# Electron affinity and ionisation energy for sheets that contain magnesium

The electron affinity and ionisation energy of 6 sheets that contain magnesium were calculated with HSE03 in VASP 6.6.1 and are listed below. All structures were first relaxed with PBEsol.

<table>
<tr><th>crystal</th><th>electron affinity (eV)</th><th>ionisation energy (eV)</th></tr>
<tr><td>Mg2Zn2Br7Cl</td><td>3.047</td><td>7.9</td></tr>
<tr><td>MgZnBr4</td><td>3.120</td><td>7.8</td></tr>
<tr><td>MgNiBr3Cl</td><td>4.145</td><td>7.3</td></tr>
<tr><td>MgO</td><td>1.792</td><td>5.8</td></tr>
<tr><td>MgZnBrCl3</td><td>2.809</td><td>8.2</td></tr>
<tr><td>MgZnCl4</td><td>2.706</td><td>8.7</td></tr>
</table>

Of all entries, MgNiBr3Cl has the largest electron affinity and MgO the smallest: 4.145 eV and 1.792 eV. No clear link between ionisation energy and electron affinity is visible here.